The maximum atomic spin moment and formation energy of 8 crystals of space group I4_1md were calculated with r2SCAN in VASP and are gathered in the table that follows.

```json
[
  {"crystal": "NiAsO4", "max. spin moment of an atom (μB)": 0.991, "formation energy (eV/atom)": -1.216},
  {"crystal": "VSiO4", "max. spin moment of an atom (μB)": 1.030, "formation energy (eV/atom)": -2.765},
  {"crystal": "TaCrO4", "max. spin moment of an atom (μB)": 2.854, "formation energy (eV/atom)": -2.844},
  {"crystal": "NbVO4", "max. spin moment of an atom (μB)": 1.796, "formation energy (eV/atom)": -2.868},
  {"crystal": "TaVO4", "max. spin moment of an atom (μB)": 1.844, "formation energy (eV/atom)": -2.973},
  {"crystal": "TiVO4", "max. spin moment of an atom (μB)": 1.054, "formation energy (eV/atom)": -2.992},
  {"crystal": "TiTaO4", "max. spin moment of an atom (μB)": 0.799, "formation energy (eV/atom)": -3.178},
  {"crystal": "HfVO4", "max. spin moment of an atom (μB)": 1.036, "formation energy (eV/atom)": -3.212}
]
```

The formation energy ranges from −3.212 eV/atom for HfVO4 to −1.216 eV/atom for NiAsO4. Whatever the maximum atomic spin moment, the formation energy varies without any evident dependence on it in this set. Averaged over the 5 crystals that contain vanadium, the formation energy is −2.962 eV/atom, against −2.413 eV/atom for the rest.